Calculated density, volume per atom and band gap for crystals of space group R3m that contain sulfur

What follows is a table of 6 crystals of space group R3m that contain sulfur. The density, volume per atom and band gap in it were calculated at the PBE level with SIESTA.

| crystal | density (g/cm³) | volume per atom (Å³) | band gap (eV) |
|---|---|---|---|
| CdZnS2 | 4.303 | 23.338 | 1.40 |
| Cd2SeS | 4.972 | 28.041 | 0.72 |
| CaMgSO | 2.886 | 16.174 | 2.09 |
| BaMgSO | 4.234 | 20.558 | 2.51 |
| Cd4HgSe4S | 5.768 | 28.736 | 0.25 |
| SrMgSO | 3.654 | 18.177 | 2.20 |

Looking down the columns, crystals with a larger volume per atom usually show a smaller band gap. For BaMgSO and CaMgSO, the volume per atom is 20.558 Å³ and 16.174 Å³, and the band gap is 2.51 eV and 2.09 eV. Here the crystal with the larger volume per atom has the larger band gap, against the tendency. Of all the entries, Cd4HgSe4S has the smallest band gap (0.25 eV), while BaMgSO has the largest (2.51 eV). The band gap climbs step by step along CaMgSO 2.09 eV, SrMgSO 2.20 eV, BaMgSO 2.51 eV, where only one element changes down a single group. Among the 3 crystals that contain cadmium, the mean band gap is 0.79 eV. The remaining crystals give 2.27 eV.

Expect the PBE band gaps to be somewhat smaller than measured ones.